This table contains 10 point defects in crystals that contain oxygen together with their distance to the site's neighbours and change in volume per atom, each calculated with MACE-MPA-0 as implemented in MACE 0.3.16.

| crystal | crystal structure | defect | mean distance to neighbours (Å) | change in volume (%) |
|---|---|---|---|---|
| Bi2TeO2 | I4/mmm | Se-doped, cell of 25 atoms | 3.73 | -1.40 |
| Hf5N5O2 | C2/m | Ti-doped, cell of 36 atoms | 2.12 | -1.02 |
| MgZn2CdO4 | P3m1 | Ni-doped, cell of 32 atoms | 2.01 | -0.31 |
| Ba3Ta2CdO9 | P-3m1 | Mo-doped, cell of 30 atoms | 2.02 | -0.17 |
| RhAgO2 | R-3m | 25% Mn | 1.99 | 0.21 |
| KSbO3 | R-3 | Sn-doped, cell of 40 atoms | 2.11 | 0.30 |
| Ti2N2O | Cc | 8.33% C | 2.05 | 0.58 |
| AlGaCu2O4 | P-3m1 | Sn-doped, −1.2% biaxial strain in the (0001) plane, cell of 32 atoms | 2.05 | 1.87 |
| MgWO4 | P2/c | Ag-doped, cell of 24 atoms | 2.26 | 3.23 |
| Ga4InCu3O8 | Pmm2 | Pb-doped, cell of 32 atoms | 2.27 | 5.45 |

The change in volume per atom and the distance to the site's neighbours show no systematic relation here. Of the crystals in the table, Pb-doped Ga4InCu3O8 has the largest change in volume per atom (5.45 %) and Se-doped Bi2TeO2 the smallest change in volume per atom (-1.40 %).